**Lattice parameter a, formation energy and lattice parameter b calculated for crystals of space group Pmmn that contain carbon**

The following table gives lattice parameter a, formation energy and lattice parameter b for 8 crystals of space group Pmmn that contain carbon. The values were obtained with PET-OMAD-S, as implemented in UPET 0.3.1.

```json
[
  {"crystal": "Ti2CN", "a (Å)": 3.000, "formation energy (eV/atom)": -1.499, "b (Å)": 4.2367},
  {"crystal": "RuC2", "a (Å)": 2.508, "formation energy (eV/atom)": 0.506, "b (Å)": 4.2457},
  {"crystal": "Nb2CN", "a (Å)": 3.128, "formation energy (eV/atom)": -0.940, "b (Å)": 4.4099},
  {"crystal": "HfTiC2", "a (Å)": 3.153, "formation energy (eV/atom)": -0.925, "b (Å)": 4.4798},
  {"crystal": "ZrTiC2", "a (Å)": 3.173, "formation energy (eV/atom)": -0.868, "b (Å)": 4.5144},
  {"crystal": "Hf2CN", "a (Å)": 3.224, "formation energy (eV/atom)": -1.555, "b (Å)": 4.5431},
  {"crystal": "Nb2SiC", "a (Å)": 3.041, "formation energy (eV/atom)": -0.425, "b (Å)": 4.7165},
  {"crystal": "Hf2SiC", "a (Å)": 3.219, "formation energy (eV/atom)": -0.709, "b (Å)": 5.0545}
]
```

The lattice parameter a ranges from 2.508 Å for RuC2 to 3.224 Å for Hf2CN. In general, the lattice parameter a is larger where the lattice parameter b is larger. Nb2SiC and HfTiC2 run against this tendency. The lattice parameter b is 4.7165 Å for Nb2SiC and 4.4798 Å for HfTiC2, but the lattice parameter a of Nb2SiC, 3.041 Å, is smaller than that of HfTiC2, 3.153 Å.